For 6 crystals that contain tin, the effective hole mass, mean nearest-neighbour distance and effective electron mass were calculated with PBEsol in VASP, and the table gathers the results. No calculation is behind the mean atomic mass. The formula of each crystal determines it.

```
crystal      structure  hole mass (mₑ)  mean nearest-neighbour distance (Å)  mean atomic mass (u)  electron mass (mₑ)
Cs3SnPb2Br9      P-3m1             0.1                                 3.15                 110.1                0.16
ZrSn3O6         P4/mmm             0.4                                 2.20                  54.3                0.25
Si6GeSnO16        Immm             1.3                                 1.79                  25.7                0.39
BaTi2SnO7         Imma             0.6                                 2.02                  42.2                0.43
ZrGe2SnO6          R3m             2.0                                 2.00                  45.1                0.73
CaHf2SnO6         Amm2             0.7                                 2.10                  61.2                0.77
```

Of all the crystals listed, Cs3SnPb2Br9 has the largest mean nearest-neighbour distance (3.15 Å) and Si6GeSnO16 the smallest mean nearest-neighbour distance (1.79 Å). A higher mean atomic mass generally goes with a larger mean nearest-neighbour distance here, although individual crystals may not follow it. ZrGe2SnO6 and BaTi2SnO7 do not fit the pattern. The mean atomic mass of ZrGe2SnO6, 45.1 u, is higher than that of BaTi2SnO7, 42.2 u, but its mean nearest-neighbour distance is smaller: 2.00 Å versus 2.02 Å.

A calculation can describe a crystal without showing that it can be made. Some of the crystals here exist only on paper.